Crystals that contain boron, computed volume per atom, density and minimum direct gap

This table covers 9 crystals that contain boron. The columns give volume per atom, density and minimum direct gap, calculated with AM05 in SIESTA.

```
crystal      structure  volume per atom (Å³)  density (g/cm³)  minimum direct gap (eV)
AlBAs2             R3m                 18.49            4.212                     0.63
BP         zinc blende                 11.77            2.949                     3.31
B3SbP2            P3m1                 13.82            4.329                     1.57
LuBO3             R-3c                 11.26            6.897                     5.38
ScBO3             R-3c                  9.94            3.466                     4.26
GaB3P4           P-43m                 13.72            3.420                     0.31
LiBS2              R3m                 15.07            2.255                     1.16
Al2In3BN6           Cm                 12.05            5.663                     1.10
AlBO3             R-3c                  7.97            3.574                     5.83
```

Crystals with a larger minimum direct gap mostly have a smaller volume per atom. Compare B3SbP2 and Al2In3BN6. For B3SbP2, the minimum direct gap is 1.57 eV, for Al2In3BN6 it is 1.10 eV. So the minimum direct gap of B3SbP2 is larger. But the volume per atom of B3SbP2, 13.82 Å³, is larger than that of Al2In3BN6, 12.05 Å³. For the 3 crystals that contain oxygen, the minimum direct gap averages 5.16 eV. For the remaining crystals it averages 1.35 eV. The minimum direct gap is largest for AlBO3 (5.83 eV) and smallest for GaB3P4 (0.31 eV).